The transverse speed of sound, shear modulus and density of 9 crystals that contain nickel are listed in the table below. All values were calculated with MACE-MPA-0 in MACE 0.3.16.

```
crystal,structure,transverse speed of sound (km/s),shear modulus (GPa),density (g/cm³)
Fe6CoNiB8,C2,4.607,152.4,7.181
CaNiO2,R-3m,4.344,88.8,4.708
FeNiPt,Imm2,2.571,86.6,13.103
CoNi3Pd2,Amm2,2.918,84.0,9.858
CoNiPd2,Pmm2,2.586,68.4,10.236
Hf2NbNiSi4,Pm,2.849,67.7,8.347
Ni3Sn2Sb2,Cm,2.275,43.4,8.388
Ti5Ni4Pt4Ge3,Pm,1.894,37.5,10.454
Ni2Pd4Ge3,Amm2,1.686,27.6,9.784
```

Values of the transverse speed of sound range from 1.686 km/s for Ni2Pd4Ge3 to 4.607 km/s for Fe6CoNiB8. A broad positive relation between shear modulus and transverse speed of sound is seen: the crystals with a higher shear modulus mostly show a higher transverse speed of sound. An exception to this tendency is provided by FeNiPt and Hf2NbNiSi4: FeNiPt has the higher shear modulus of the two (86.6 GPa against 67.7 GPa), yet its transverse speed of sound (2.571 km/s) is lower than that of Hf2NbNiSi4 (2.849 km/s).